**Crystals that contain indium and their calculated mean nearest-neighbour distance and density of states near the Fermi level**

Calculations with optB88-vdW in CP2K give the mean nearest-neighbour distance and density of states near the Fermi level listed below for 12 crystals that contain indium.

```
crystal,mean nearest-neighbour distance (Å),DOS within 0.2 eV of the Fermi level (states/eV per atom)
ScInGe2Te5 (P3m1),2.893,0.408
Lu3InC (Pm-3m),2.574,0.131
LiIn (CsCl type),2.959,0.321
InRh (CsCl type),2.817,0.674
YIn3 (Cu3Au type),3.293,0.441
Lu3InP (Pm-3m),2.748,0.380
LiIn (Fd-3m),2.997,0.242
Lu3InN (Pm-3m),2.525,0.386
Hf2InC (P6_3/mmc),2.485,0.242
Al2GaInSe6 (P-3m1),2.552,0.430
Al3In2As3N2 (R3m),2.267,0.089
InAgTcCl6 (R3),2.477,0.850
```

Among these crystals, the density of states near the Fermi level of InAgTcCl6 is the highest, at 0.850 states/eV per atom. That of Al3In2As3N2 is the lowest, at 0.089 states/eV per atom. In this set of crystals, the mean nearest-neighbour distance does not follow the density of states near the Fermi level in any recognizable way.

Calculations of this sort leave open whether all these crystals can be made. Some of them have so far existed only on paper.